Calculated values of electron affinity, mean nearest-neighbour distance and ionisation energy for films that contain tungsten

The table below lists 8 films that contain tungsten together with their electron affinity, mean nearest-neighbour distance and ionisation energy, all of which were calculated with PBEsol in the unnamed code.

```
crystal          crystal structure    film  electron affinity (eV)  mean nearest-neighbour distance (Å)  ionisation energy (eV)
NiWO4(010)                    P2/c  16.9 Å                   6.795                               1.8539                   7.211
WTeO6(10-10)                   R-3   5.9 Å                   6.588                               1.7967                   8.559
RuWO4(100)                 P-42_1m   7.1 Å                   5.677                               1.8808                   5.695
WPbS4(001)                  I4_1/a   7.8 Å                   5.139                               2.3008                   6.045
WMoSi2C4(11-20)               P3m1   7.7 Å                   4.769                               1.8815                   4.854
SrW2O6(010)                   C2/m  13.2 Å                   4.599                               1.9336                   5.964
TiWO4(100)                    Imm2   4.0 Å                   4.067                               1.8533                   4.477
Ta2WMoN4(010)                   Cm   6.1 Å                   3.754                               1.9531                   3.945
```

Crystals with a higher ionisation energy tend to have a larger electron affinity as well, although this is a tendency rather than a strict rule. Compare WTeO6(10-10) with NiWO4(010): WTeO6(10-10) has the higher ionisation energy, 8.559 eV against 7.211 eV, while its electron affinity of 6.588 eV is smaller than the 6.795 eV of NiWO4(010). NiWO4(010) stands out with an electron affinity of 6.795 eV, the largest in the table, while the electron affinity of Ta2WMoN4(010), at 3.754 eV, is the smallest. If we separate out the 5 crystals that contain oxygen, their mean electron affinity is 5.545 eV, while the others average 4.554 eV.